Crystals that contain aluminium: estimated Vickers hardness and formation energy

Here are 13 crystals that contain aluminium, each with its estimated Vickers hardness and formation energy as calculated by MACE-MPA-0+D3(BJ). The calculations were run in MACE 0.3.16.

| crystal | estimated Vickers hardness (GPa) | formation energy (eV/atom) |
|---|---|---|
| Al2B3PN4 (Imm2) | 17.6 | -0.8734 |
| AlIn2Si3C3N3 (P31m) | 14.6 | -0.4020 |
| AlGa3In2N6 (Cm) | 12.4 | -0.5652 |
| Al4Ga4PN7 (Cm) | 12.2 | -0.8968 |
| AlIn7N8 (Cm) | 8.5 | -0.2154 |
| AlGaIn3N5 (R3m) | 7.9 | -0.3633 |
| Al8As5P3 (P2) | 5.7 | -0.4824 |
| GaAlAs2 (P3m1) | 5.0 | -0.3716 |
| Al3SbAs2 (Pm) | 4.6 | -0.2902 |
| AlGa5Sb6 (C222) | 3.9 | -0.1091 |
| AlGa3In2Sb5As (Cm) | 3.6 | -0.1022 |
| AlGaInSb3 (P3m1) | 3.3 | -0.0662 |
| Al2In2Sb3P (Pmm2) | 3.3 | -0.1155 |

No crystal here exceeds AlGaInSb3 in formation energy, which reaches -0.0662 eV/atom, and none falls below Al4Ga4PN7, at -0.8968 eV/atom. There is a general tendency in the table for a higher estimated Vickers hardness to go along with a lower formation energy. Compare AlIn7N8 and GaAlAs2: the estimated Vickers hardness is higher for AlIn7N8 (8.5 GPa, against 5.0 GPa), while the formation energy is higher (-0.2154 eV/atom, against -0.3716 eV/atom). Another case of this kind involves AlIn2Si3C3N3 and Al4Ga4PN7. With a higher estimated Vickers hardness of 14.6 GPa against 12.2 GPa for Al4Ga4PN7, AlIn2Si3C3N3 might be expected to follow the tendency, yet its formation energy of -0.4020 eV/atom is higher than the -0.8968 eV/atom found for Al4Ga4PN7. If we separate the 5 crystals that contain antimony from the rest, the mean formation energy comes to -0.1366 eV/atom for that group and -0.5213 eV/atom for the others.